This memo covers 8 crystals of space group Pmm2 that contain oxygen. For each one the table gives lattice parameter a, band gap and formation energy, as calculated with LDA in SIESTA 5.4.2.

```
crystal    a (Å)  band gap (eV)  formation energy (eV/atom)
BaZr2PbO6   4.13            3.3                       -3.42
Ta2O5       3.80            1.9                       -3.25
Ca2In2O5    3.60            1.3                       -2.45
Nb2O5       3.79            1.2                       -3.03
ZnSn3O4     3.76            0.5                       -1.43
CdSn5O6     3.83            0.0                       -1.44
CsTiSeO     3.50            0.0                       -1.77
V2O5        3.54            0.0                       -2.57
```

For V2O5 0.0 eV, Nb2O5 1.2 eV, Ta2O5 1.9 eV, with one element stepping down the periodic table, the band gap goes up at every step. In most cases a higher formation energy goes along with a smaller band gap. The trend breaks for ZnSn3O4 and CsTiSeO. With -1.43 eV/atom against -1.77 eV/atom, the formation energy of ZnSn3O4 is higher, while its band gap of 0.5 eV is larger than the 0.0 eV of CsTiSeO. One thing to remember: calculated with LDA, band gaps are usually smaller than measured.